Band gap on the k-point mesh and net spin moment per atom across crystals of three elements

This section reports the band gap on the k-point mesh and net spin moment per atom of 11 crystals of three elements. The values were computed at the PBE+U level using VASP. Zero stands for any gap under 0.1 eV. Unlike the other columns, the mean atomic mass comes from the formula alone.

```
crystal            gap on the k-point mesh (eV)  net moment per atom (μB)  mean atomic mass (u)
Gd12Mn6Sn (Im-3)                           0.00                      4.05                   123
Gd5Re2C7 (Cmmm)                            0.00                      2.53                    89
EuHgCl4 (I4_1/a)                           0.94                      1.17                    82
Eu2Mn9Ru5 (I-42m)                          0.00                      0.56                    81
MgNi4O6 (Cmcm)                             0.00                      0.55                    32
GdAg12Rh (Fm-3c)                           0.00                      0.53                   111
Lu3CrO6 (Cmc2_1)                           1.89                      0.30                    67
EuMn4B4 (P4_2/n)                           0.00                      0.16                    46
LuVO3 (Pnma)                               1.96                      0.00                    55
FeAuF4 (I4/mcm)                            0.69                      0.00                    55
CsVF4 (Pmmn)                               2.36                      0.00                    43
```

The table shows a tendency for the mean atomic mass to grow as the net spin moment per atom grows. The tendency does not hold for MgNi4O6 and LuVO3: MgNi4O6 has the larger net spin moment per atom, 0.55 μB against 0.00 μB, but a lower mean atomic mass, 32 u against 55 u. The 3 crystals that contain gadolinium have a mean net spin moment per atom of 2.37 μB. For the others, the mean is 0.34 μB.